Using PW91 in GPAW 26.7.0, the Fermi velocity and density of states near the Fermi level were calculated for 14 crystals that contain zinc, and these values make up the table below. All calculations were done on structures that had previously been relaxed with PBEsol. While the other values come from the calculations, the mean atomic mass is fixed by the formula of each crystal.

```
crystal            mean Fermi velocity (×10⁵ m/s)  DOS within 0.2 eV of the Fermi level (states/eV per atom)  mean atomic mass (u)
Zn2FeW (P4/mmm)                               4.6                                                      0.484                 92.61
MgZn2Ag (Heusler)                            12.7                                                      0.242                 65.73
ZnCu2Hg (Pmmm)                               12.2                                                      0.237                 98.27
MgZn2Au (Heusler)                            14.0                                                      0.191                 88.01
TiZn (WC type)                                3.6                                                      0.623                 56.62
ZnNiSn2 (P-3m1)                               8.9                                                      0.386                 90.37
LaZn2 (P6/mmm)                                4.0                                                      0.827                 89.89
Zn2CrFe (P4/mmm)                              2.5                                                      0.722                 59.65
TiZn (R-3m)                                   3.7                                                      0.719                 56.62
MgZn2Hg (Heusler)                            13.4                                                      0.322                 88.91
MgZn2Cu (Heusler)                            12.4                                                      0.233                 54.65
NbZn2Fe (P4/mmm)                              4.2                                                      0.539                 69.88
MgZn2Pd (Heusler)                            11.8                                                      0.279                 65.37
ZnTe (NiAs type)                              5.5                                                      0.265                 96.49
```

The density of states near the Fermi level and the Fermi velocity appear to be inversely linked, since a higher density of states near the Fermi level generally comes with a lower Fermi velocity in this set. One exception can be seen when comparing MgZn2Hg with ZnCu2Hg. Although MgZn2Hg has the higher density of states near the Fermi level (0.322 states/eV per atom against 0.237 states/eV per atom), its Fermi velocity of 13.4 ×10⁵ m/s is higher than that of ZnCu2Hg, which is 12.2 ×10⁵ m/s. Of all the crystals in the table, LaZn2 has the highest density of states near the Fermi level at 0.827 states/eV per atom, while MgZn2Au has the lowest density of states near the Fermi level at 0.191 states/eV per atom. Moving down the group in MgZn2Cu 0.233 states/eV per atom, MgZn2Ag 0.242 states/eV per atom, MgZn2Au 0.191 states/eV per atom, where only one element is varied, the density of states near the Fermi level does not follow a consistent direction.